# Calculated density and lattice parameter a for crystals of space group F-43m that contain fluorine

Listed are 16 crystals of space group F-43m that contain fluorine with their density and lattice parameter a, all calculated with SevenNet-0 as implemented in SevenNet 0.13.0.

| crystal | density (g/cm³) | a (Å) |
|---|---|---|
| Li4MnF7 | 2.346 | 8.484 |
| MgZnGa4N4F4 | 4.769 | 8.867 |
| CsRbGeF6 | 3.696 | 8.995 |
| MgSc4ZnN4F4 | 3.531 | 9.107 |
| MgAl2N2F2 | 2.975 | 8.637 |
| MgGa2N2F2 | 4.288 | 8.929 |
| Zr6SnPbO8F12 | 6.024 | 11.067 |
| MgZnIn4N4F4 | 5.521 | 9.357 |
| K2NaCoF6 | 2.762 | 8.703 |
| CsKGaAgF6 | 4.469 | 8.832 |
| Sc2ZnN2F2 | 3.796 | 9.183 |
| Li4FeF7 | 2.384 | 8.450 |
| MgIn2N2F2 | 5.060 | 9.435 |
| Li4CoF7 | 2.460 | 8.402 |
| Li4NiF7 | 2.409 | 8.458 |
| CsRbScInF6 | 3.957 | 9.383 |

A larger lattice parameter a generally goes with a higher density across these crystals. Compare MgSc4ZnN4F4 with CsKGaAgF6: the lattice parameter a is 9.107 Å against 8.832 Å, while the density is 3.531 g/cm³ against 4.469 g/cm³, so the density of MgSc4ZnN4F4 is lower despite its larger lattice parameter a. Sc2ZnN2F2 and MgZnGa4N4F4 likewise break the trend. The lattice parameter a of Sc2ZnN2F2 is larger, at 9.183 Å compared with 8.867 Å, whereas its density is lower: 3.796 g/cm³ against 4.769 g/cm³ for MgZnGa4N4F4.